For 11 crystals that contain aluminium, the effective hole mass, effective electron mass and density were calculated with PBEsol in VASP and collected in the table below. These calculations gave no evidence on whether all the crystals can be made, and some are known only on paper.

```
crystal,structure,hole mass (mₑ),electron mass (mₑ),density (g/cm³)
La2ScAlO6,R3,1.892,0.93,5.614
Al7GaN8,Cmmm,0.725,0.38,4.567
YScAl2O6,Fm-3m,0.658,0.63,4.865
Ba4AlGa3Si4H4,P3m1,0.461,0.30,4.681
Sc5Al3N8,R-3m,0.445,0.31,4.286
AlGaInN3,Cm,0.437,0.16,5.697
Al7AsP6,R3m,0.396,0.32,2.563
Al6SbAs3P2,Cm,0.320,0.32,3.435
Al4AsP3,P-43m,0.317,0.29,2.719
AlIn3P4,Amm2,0.191,0.10,4.274
AlIn4As3P2,C2,0.088,0.04,4.965
```

The table showed a tendency for crystals of larger effective electron mass to have a larger effective hole mass. Compared with Ba4AlGa3Si4H4, Al7AsP6 had a larger effective electron mass, 0.32 mₑ against 0.30 mₑ, but a smaller effective hole mass, 0.396 mₑ against 0.461 mₑ, contrary to the tendency. The tendency did not hold for Al6SbAs3P2 and AlGaInN3 either. Of the two, Al6SbAs3P2 had the larger effective electron mass (0.32 mₑ, against 0.16 mₑ for AlGaInN3), and yet the effective hole mass of Al6SbAs3P2, 0.320 mₑ, was smaller than the 0.437 mₑ of AlGaInN3. The effective hole mass ranged from 0.088 mₑ for AlIn4As3P2 to 1.892 mₑ for La2ScAlO6.